# Table of effective hole mass, volume per atom and minimum direct gap for crystals of space group Pm

This table collects effective hole mass, volume per atom and minimum direct gap for 9 crystals of space group Pm, all obtained from rev-vdW-DF2 calculations in VASP.

| crystal | hole mass (mₑ) | volume per atom (Å³) | minimum direct gap (eV) |
|---|---|---|---|
| Sn4TeSe3 | 0.29 | 28.61 | 0.69 |
| Ga3SbTe4Se2 | 0.37 | 28.21 | 0.47 |
| Sc3SbTe4Se2 | 0.68 | 28.22 | 0.55 |
| SiAs2TeO8 | 0.76 | 14.77 | 1.99 |
| W4Se5S3 | 0.81 | 19.59 | 1.21 |
| W3MoSe3S5 | 0.82 | 19.02 | 1.31 |
| Mo4Te3Se5 | 1.40 | 22.43 | 0.90 |
| Mo4Te5SeS2 | 1.41 | 22.87 | 0.86 |
| WSiAs2O8 | 1.70 | 14.76 | 2.16 |

Sn4TeSe3 has the largest volume per atom in the table, 28.61 Å³, and WSiAs2O8 the smallest, 14.76 Å³. Sorting by minimum direct gap shows a tendency: a larger minimum direct gap is usually paired with a smaller volume per atom.

The tendency does not hold for Sn4TeSe3 and Ga3SbTe4Se2. Although Sn4TeSe3 has the larger minimum direct gap, 0.69 eV against 0.47 eV, its volume per atom of 28.61 Å³ is larger than the 28.21 Å³ of Ga3SbTe4Se2. The 6 crystals that contain tellurium have a mean volume per atom of 24.18 Å³. The others average 17.79 Å³.